Listed below are density of states near the Fermi level and work function of 7 films with (001) faces. All values were calculated with rev-vdW-DF2 using VASP 6.6.1. Structures come from an earlier relaxation with PBEsol.

```
crystal,crystal structure,film,DOS within 0.2 eV of the Fermi level (states/eV per atom),work function (eV)
Th2SbAs(001),–,"13 Å, As at the surface",0.82,3.4
ThSb(001),–,"13 Å, Sb at the surface",0.79,3.8
HfTa2C3(001),I4/mmm,20.2 Å,0.33,3.8
Hf2Au(001),I4/mmm,5.8 Å,1.94,4.2
Al12Mo(001),Im-3,11.3 Å,0.45,4.2
Co(001),fcc,12.1 Å,1.18,5.0
CrB(001),Cmcm,5.8 Å,0.78,5.0
```

Across these crystals, density of states near the Fermi level and work function appear unrelated. The density of states near the Fermi level hardly separates ThSb(001) (0.79 states/eV per atom) from CrB(001) (0.78 states/eV per atom). Their work functions, 3.8 eV and 5.0 eV, are clearly apart.